Change in volume per atom and density of states near the Fermi level of point defects in crystals that contain carbon

Using GPAW with PBE, change in volume per atom and density of states near the Fermi level were calculated for 16 point defects in crystals that contain carbon. The table gives the results.

| crystal | crystal structure | defect | change in volume (%) | DOS within 0.4 eV of the Fermi level (states/eV per atom) |
|---|---|---|---|---|
| TaSiC2 | P3m1 | 25% P | 12.5 | 0.257 |
| Ti2CN | R-3m | 12.5% Zr | 3.7 | 0.323 |
| TiTaSi2C4 | P3m1 | 12.5% P | −0.5 | 0.299 |
| Si4GeC3 | P-43m | 12.5% Ga | 1.7 | 0.213 |
| HfTaNbC3 | I4mm | 16.7% B | 1.5 | 0.319 |
| Ti3Ta3Al2C4 | P-3m1 | 25% Ga | −0.2 | 0.294 |
| Zr2Hf3C5 | R-3m | Sc-doped, cell of 30 atoms | 0.0 | 0.170 |
| Zr2BC | R-3m | Hf-doped, cell of 28 atoms | −0.2 | 0.389 |
| Si5GeSnC5 | P3m1 | Al-doped, cell of 48 atoms | 0.7 | 0.097 |
| TaNbC2 | P-6m2 | 11.1% Hf | 0.8 | 0.743 |
| Si3C | P-4m2 | 8.33% P | −0.1 | 0.152 |
| TaVC2 | R-3m | 25% Hf | 1.3 | 0.436 |
| NbSiC2 | P6_3mc | Ga-doped, cell of 32 atoms | 1.3 | 0.370 |
| ZrTa2C3 | C2/m | 25% Sc | −0.5 | 0.270 |
| Si4Ge3C | P-43m | Mg-doped, cell of 32 atoms | 0.9 | 0.202 |
| TiC | rock salt | Hf-doped, cell of 32 atoms | 1.7 | 0.158 |

The change in volume per atom and the density of states near the Fermi level do not follow each other in any clear way here. The density of states near the Fermi level ranges from 0.097 states/eV per atom for Al-doped Si5GeSnC5 to 0.743 states/eV per atom for TaNbC2 with 11.1% Hf. Splitting the table, the 3 crystals that contain niobium give a mean density of states near the Fermi level of 0.477 states/eV per atom, and the remaining ones 0.251 states/eV per atom.